**Calculated values of work function, mean nearest-neighbour distance and density of states near the Fermi level: films that contain silicon**

Listed here are 12 films that contain silicon together with their work function, mean nearest-neighbour distance and density of states near the Fermi level, as calculated in VASP at the r2SCAN level.

| crystal | crystal structure | film | work function (eV) | mean nearest-neighbour distance (Å) | DOS within 0.2 eV of the Fermi level (states/eV per atom) |
|---|---|---|---|---|---|
| TiIrSi2(010) | Pmc2_1 | 4.6 Å | 4.89 | 2.422 | 0.61 |
| PtIrSiGe(100) | Pmn2_1 | 10.8 Å | 4.91 | 2.393 | 0.34 |
| TaSiAs(100) | P4/nmm | 8.7 Å | 4.62 | 2.572 | 0.44 |
| Pt2SiGe(100) | Pmn2_1 | 5.4 Å | 4.87 | 2.408 | 0.45 |
| IrSi2(111) | fluorite | 16.4 Å | 5.11 | 2.434 | 0.39 |
| FeSi2(110) | fluorite | 7.6 Å | 4.84 | 2.310 | 0.67 |
| CaSiGe(11-20) | R3m | 5.8 Å | 3.63 | 2.613 | 0.76 |
| CoPtSi2(010) | Pmc2_1 | 5.9 Å | 4.71 | 2.262 | 0.45 |
| CaSi2(11-20) | R-3m | 9.5 Å | 3.73 | 2.566 | 0.46 |
| ZrIr2MoSi2(100) | Pmn2_1 | 7.6 Å | 4.60 | 2.436 | 0.68 |
| HfMo2Si6(001) | C222 | 6.5 Å | 4.14 | 2.522 | 0.49 |
| NbSi2(0001) | P6_222 | 11.0 Å | 4.06 | 2.578 | 0.71 |

Where the work function is larger, the density of states near the Fermi level is usually lower, although the relation is not strict. TiIrSi2(010) and TaSiAs(100) run against this trend. The work function of TiIrSi2(010) is larger (4.89 eV versus 4.62 eV), while its density of states near the Fermi level is higher (0.61 states/eV per atom versus 0.44 states/eV per atom). FeSi2(110) and CaSi2(11-20) also run against the trend: FeSi2(110) has the larger work function (4.84 eV against 3.73 eV), yet its density of states near the Fermi level of 0.67 states/eV per atom is higher than that of CaSi2(11-20) (0.46 states/eV per atom). TiIrSi2(010) and PtIrSiGe(100) have almost the same work function (4.89 eV and 4.91 eV) but clearly different values of density of states near the Fermi level (0.61 states/eV per atom and 0.34 states/eV per atom). Crystals that contain platinum, of which there are 3, have a mean density of states near the Fermi level of 0.41 states/eV per atom. The rest average 0.58 states/eV per atom. The density of states near the Fermi level is highest for CaSiGe(11-20), at 0.76 states/eV per atom, and lowest for PtIrSiGe(100), at 0.34 states/eV per atom.